The volume per atom, Poisson's ratio, bulk modulus and band gap shown here were calculated for 12 crystals that contain indium with the unnamed code at the rVV10 level.

```
crystal              volume per atom (Å³)  Poisson's ratio  bulk modulus (GPa)  band gap (eV)
InSbS (C2/m)                         30.2             0.28                  20           0.54
ScInTe3 (Cmc2_1)                     33.9             0.29                  27           0.30
GaInGe2Te6 (P312)                    32.1             0.30                  28           0.00
In4TeSeS2 (P3m1)                     30.4             0.29                  29           0.00
InBiTeS2 (Pm)                        28.2             0.32                  34           0.46
In2Bi2Sb2Te9 (C2/m)                  34.3             0.31                  34           0.00
In2Ge2S5 (P-3m1)                     22.8             0.30                  40           0.00
InGe2SbS5 (P3m1)                     22.7             0.30                  42           0.77
YIn (CsCl type)                      26.8             0.33                  58           0.00
Y2InCu (P4/mmm)                      24.5             0.30                  65           0.00
YInP2 (P4/mmm)                       23.0             0.28                  74           0.00
TiInP2 (P4/mmm)                      19.2             0.27                  91           0.00
```

No crystal in the table exceeds the bulk modulus of TiInP2, 91 GPa, and none falls below that of InSbS, 20 GPa. Most crystals with a higher bulk modulus have a smaller volume per atom, with some exceptions. The trend does not always hold. In2Bi2Sb2Te9 has a higher bulk modulus than InSbS (34 GPa against 20 GPa), yet its volume per atom is larger: 34.3 Å³ compared with 30.2 Å³. Averaged over the 3 crystals that contain yttrium, the bulk modulus is 66 GPa. For the remaining crystals it is 38 GPa.